Point defects in crystals that contain aluminium: density of states near the Fermi level and change in volume per atom

The following table holds calculated values. It gives the density of states near the Fermi level and change in volume per atom for 14 point defects in crystals that contain aluminium. The calculations used r2SCAN+rVV10 in the unnamed code.

```
crystal     crystal structure                                                               defect  DOS within 0.4 eV of the Fermi level (states/eV per atom)  change in volume (%)
Mn2Al                  I4/mmm                                           Re-doped, cell of 27 atoms                                                        0.8                   1.7
Al2Pt            antifluorite                                           Sn-doped, cell of 48 atoms                                                        0.3                   1.6
Ti3VAl2C2                P3m1                                           Hf-doped, cell of 32 atoms                                                        0.4                   1.3
TiAl                   P4/mmm                                           Cd-doped, cell of 32 atoms                                                        0.8                   0.8
MnAl12                   Im-3                                           Re-doped, cell of 52 atoms                                                        0.3                   0.7
Al3In                    R-3m  Pb-doped, −1.5% biaxial strain in the (111) plane, cell of 36 atoms                                                        0.4                   0.5
Y2AlSi2                  Immm                                                             6.25% Ga                                                        0.4                   0.4
Al5Mo                    R-3c                                           As-doped, cell of 48 atoms                                                        0.3                   0.3
Li5Al4                   C2/m                                           Ge-doped, cell of 72 atoms                                                        0.1                  -0.3
Mg2AlIn                  P2/m                                           Si-doped, cell of 32 atoms                                                        0.4                  -0.4
BaAl4                  I4/mmm                                                                5% Si                                                        0.3                  -0.5
Al8CoCuRu2             P4/mmm                                           Fe-doped, cell of 48 atoms                                                        0.3                  -0.8
Al8NiCuMo2             P4/mmm                                           Si-doped, cell of 24 atoms                                                        0.2                  -0.9
AlBP2                    C2/m                                            C-doped, cell of 48 atoms                                                        0.1                  -2.5
```

The largest change in volume per atom belongs to Re-doped Mn2Al. The smallest change in volume per atom belongs to C-doped AlBP2. In most cases, the crystal with the larger change in volume per atom also has the higher density of states near the Fermi level.

Compare Sn-doped Al2Pt with Y2AlSi2 with 6.25% Ga. The change in volume per atom is larger for Sn-doped Al2Pt (1.6 % against 0.4 %). The density of states near the Fermi level is lower for Sn-doped Al2Pt (0.3 states/eV per atom against 0.4 states/eV per atom). This runs against the tendency. Another counterexample involves Re-doped MnAl12 and Si-doped Mg2AlIn. Of the two, Re-doped MnAl12 has the larger change in volume per atom: 0.7 %, while Si-doped Mg2AlIn has -0.4 %. Still, Re-doped MnAl12 has a density of states near the Fermi level of 0.3 states/eV per atom, which is lower than the 0.4 states/eV per atom of Si-doped Mg2AlIn.